Here you will find 12 crystals that contain lithium with their formation energy, Debye temperature and longitudinal speed of sound, each value calculated using PET-OMat-S as implemented in UPET.

| crystal | structure | formation energy (eV/atom) | elastic Debye temperature (K) | longitudinal speed of sound (km/s) |
|---|---|---|---|---|
| Na3Li2Cl5 | C2/m | −1.94 | 324 | 4.7 |
| LiYS2 | R-3m | −1.88 | 351 | 5.1 |
| Na3LiBr2Cl2 | Cmm2 | −1.77 | 141 | 3.2 |
| Li2VS2 | P-4m2 | −0.96 | 323 | 4.9 |
| LiSbSe2 | Cmme | −0.62 | 258 | 4.0 |
| Li2Pt | P6/mmm | −0.55 | 265 | 3.6 |
| Li4SiGeTe6 | Cm | −0.54 | 173 | 3.0 |
| SrCaLiPt | Cm | −0.51 | 178 | 2.9 |
| Li6MnCoN4 | I222 | −0.50 | 692 | 7.3 |
| Li2ZnGe | F-43m | −0.34 | 378 | 4.7 |
| LiFe3Co3Si2Ge2 | R3m | −0.27 | 479 | 6.1 |
| LiAgPtH2 | C2/c | −0.21 | 258 | 3.4 |

The Debye temperature spans a range from 141 K for Na3LiBr2Cl2 up to 692 K for Li6MnCoN4, which mark the lowest and highest values in the set. The Debye temperature mostly follows the longitudinal speed of sound. Crystals whose longitudinal speed of sound is higher generally show a higher Debye temperature. A case that breaks the pattern is Na3LiBr2Cl2. Its longitudinal speed of sound of 3.2 km/s is higher than the 2.9 km/s of SrCaLiPt, and yet its Debye temperature, at 141 K, is lower than the 178 K of SrCaLiPt.